### Electron affinity, band gap and ionisation energy calculated for films with (010) faces

We consider 14 films with (010) faces. Their electron affinity, band gap and ionisation energy were calculated at the LDA level with CP2K 2026.2 and are listed in the table. The geometries were taken from a preceding relaxation with r2SCAN.

| crystal | crystal structure | film | electron affinity (eV) | band gap (eV) | ionisation energy (eV) |
|---|---|---|---|---|---|
| V2O5(010) | Pmmn | 5.8 Å | 5.50 | 1.40 | 6.91 |
| Ti2N2O(010) | Cc | 7.7 Å | 5.01 | 1.62 | 6.62 |
| CdBiS2Br(010) | C2/m | 8.0 Å | 4.59 | 1.67 | 6.27 |
| KCSN(010) | Pbcm | 9.9 Å | 1.97 | 4.05 | 6.02 |
| InAgS2(010) | Pna2_1 | 8.2 Å | 4.85 | 1.17 | 6.01 |
| BiSeI(010) | Pnma | 8.5 Å | 4.26 | 1.75 | 6.01 |
| Al2GaInN4(010) | Cm | 8.1 Å | 4.27 | 1.49 | 5.76 |
| Cd3Te2Se(010) | Imm2 | 13.5 Å | 4.48 | 0.97 | 5.45 |
| LaCO(010) | C2/m | 4.0 Å | 1.67 | 3.52 | 5.19 |
| In5AsP3N(010) | Imm2 | 4.1 Å | 4.76 | 0.41 | 5.17 |
| Al2GaInSbAs3(010) | Cm | 10.4 Å | 4.30 | 0.80 | 5.10 |
| TlAgSe(010) | Pnma | 11.5 Å | 4.18 | 0.88 | 5.05 |
| In3SbAsP(010) | Cm | 8.7 Å | 4.13 | 0.89 | 5.02 |
| NaCdSb(010) | Pnma | 9.4 Å | 3.72 | 0.25 | 3.96 |

The ionisation energy and the band gap broadly rise together: a higher ionisation energy usually goes with a larger band gap. Compared with LaCO(010), V2O5(010) has a higher ionisation energy (6.91 eV versus 5.19 eV) but a band gap that is smaller (1.40 eV versus 3.52 eV), contrary to the general tendency.